The density of states near the Fermi level and Fermi velocity shown here for 14 crystals of two elements come from PBE calculations run in GPAW. The structures used here come from an earlier relaxation with r2SCAN. Unlike the other columns, the mean atomic mass is simply worked out from each formula.

```
crystal    structure  DOS within 0.2 eV of the Fermi level (states/eV per atom)  mean atomic mass (u)  mean Fermi velocity (×10⁵ m/s)
AgBi3           Cmmm                                                       0.55                 183.7                           7.711
HfW        CsCl type                                                       1.57                 181.2                           5.008
MgHg3     Cu3Au type                                                       0.35                 156.5                          11.510
TaRu            R-3m                                                       1.09                 141.0                           4.769
TaRu          P4/mmm                                                       1.01                 141.0                           4.797
Ta2F            Fmmm                                                       0.61                 127.0                           4.994
InSb          P4/mmm                                                       0.54                 118.3                           9.496
PtSi       NiAs type                                                       0.36                 111.6                           8.899
NbMo3           R-3m                                                       0.51                  95.2                           7.230
TiAg          P4/nmm                                                       0.48                  77.9                           3.873
NbN      zinc blende                                                       0.70                  53.5                           3.628
NbN        NiAs type                                                       0.20                  53.5                           4.435
ScSi            Cmcm                                                       0.53                  36.5                           4.159
CaSi            Cmcm                                                       0.44                  34.1                           3.406
```

Among these, MgHg3 has the highest Fermi velocity (11.510 ×10⁵ m/s) and CaSi has the lowest Fermi velocity (3.406 ×10⁵ m/s). There is a general tendency here: the mean atomic mass is mostly higher where the Fermi velocity is higher. InSb doesn't follow this tendency: its Fermi velocity is higher than that of HfW (9.496 ×10⁵ m/s against 5.008 ×10⁵ m/s), yet its mean atomic mass is lower (118.3 u against 181.2 u). NbMo3 breaks the pattern too when set against TaRu (R-3m). Its Fermi velocity is higher (7.230 ×10⁵ m/s compared with 4.769 ×10⁵ m/s), but the mean atomic mass of NbMo3 (95.2 u) is lower than that of TaRu (R-3m) (141.0 u).